Using UPET and PET-MAD-S 1.6, we determined the basal-plane lattice thermal conductivity at 300 K, maximum zone-centre phonon frequency without LO shift and minimum optical phonon frequency of 10 crystals that contain magnesium. The table summarizes these results. Values of the mean atomic mass were taken from the formula of each crystal rather than from the calculations.

```
crystal,structure,basal-plane lattice thermal conductivity at 300 K (W/(m K)),"max. phonon at Γ, no LO shift (cm⁻¹)",min. optical phonon at Γ (cm⁻¹),mean atomic mass (u)
Mg3BN3,P4/mmm,19.40,1751.6,158.6,18.0
MgZnO2,P-4m2,45.55,544.5,188.4,30.4
Mg2Zn3SeS4,I-4m2,17.21,396.1,60.0,45.2
MgZn2SeS2,I-4m2,16.56,365.7,77.1,49.7
MgZnSeS,R3m,19.73,344.8,74.7,50.2
MgSe,wurtzite,21.80,296.2,60.4,51.6
MgZnSe2,P-4m2,17.93,308.6,78.7,61.9
MgCdSe2,P3m1,9.11,279.1,51.1,73.7
Cs2Mg2SbP,P4mm,2.33,290.7,55.0,77.9
MgHg4S5,I-4m2,1.35,346.2,19.5,98.7
```

- A higher basal-plane lattice thermal conductivity at 300 K was, as a rule, accompanied by a higher minimum optical phonon frequency.
- One deviation concerned MgSe and MgZnSe2. Although MgSe had the higher basal-plane lattice thermal conductivity at 300 K, with 21.80 W/(m K) against 17.93 W/(m K), its minimum optical phonon frequency (60.4 cm⁻¹) was lower than that of MgZnSe2 (78.7 cm⁻¹).
- The minimum optical phonon frequency of Mg3BN3 (158.6 cm⁻¹) and that of MgZnSeS (74.7 cm⁻¹) differed clearly, although their basal-plane lattice thermal conductivity at 300 K was nearly the same, at 19.40 W/(m K) and 19.73 W/(m K).

Calculations of this kind did not establish whether all of these crystals can be made, and some exist only on paper.